Table of volume per atom and density for crystals of space group F-43m that contain tellurium

Below you find the volume per atom and density of 12 crystals of space group F-43m that contain tellurium. None of these values were measured. They were calculated with PBE in VASP. The mean atomic mass is not a calculated result. It follows directly from the chemical formula.

```
crystal   mean atomic mass (u)  volume per atom (Å³)  density (g/cm³)
Mo5Te                   101.23                 17.20             9.77
WTeS4                    73.28                 17.23             7.06
TiTeS4                   50.62                 18.07             4.65
LuWTe4                  144.87                 26.92             8.94
PdTe5                   124.07                 28.86             7.14
BiTe5                   141.16                 30.31             7.73
Na5CuTe4                 68.89                 32.11             3.56
WTe4                    138.85                 33.06             6.97
Ga2TeS5                  53.42                 33.80             2.62
LaTe4                   129.86                 37.83             5.70
HfMoTe5                 130.35                 41.72             5.19
Be3Te4                   76.78                 44.76             2.85
```

The density is highest for Mo5Te. Its value is 9.77 g/cm³. The density is lowest for Ga2TeS5. Its value is 2.62 g/cm³. The density and the volume per atom tend to move in opposite directions. Where the density is higher, the volume per atom is usually smaller. A few crystals may not follow this.

Be careful with this trend. For BiTe5, the density is 7.73 g/cm³ and the volume per atom is 30.31 Å³. For TiTeS4, the density is 4.65 g/cm³ and the volume per atom is 18.07 Å³. Here the higher density comes with a volume per atom that is larger. The crystal BiTe5 has the larger volume per atom. Even so, it is the denser of the two. The reason is its heavier atoms. Their mean mass is 141.16 u, against 50.62 u for TiTeS4. Density is mean atomic mass divided by volume per atom, so the heavier atoms decide it. Look at WTeS4 and PdTe5. They nearly share the same density: 7.06 g/cm³ against 7.14 g/cm³. But the volume per atom of WTeS4 is 17.23 Å³, while that of PdTe5 is 28.86 Å³. Some crystals contain tungsten. There are 3 of them. On average, their density is 7.66 g/cm³. For the others, the average is 5.47 g/cm³.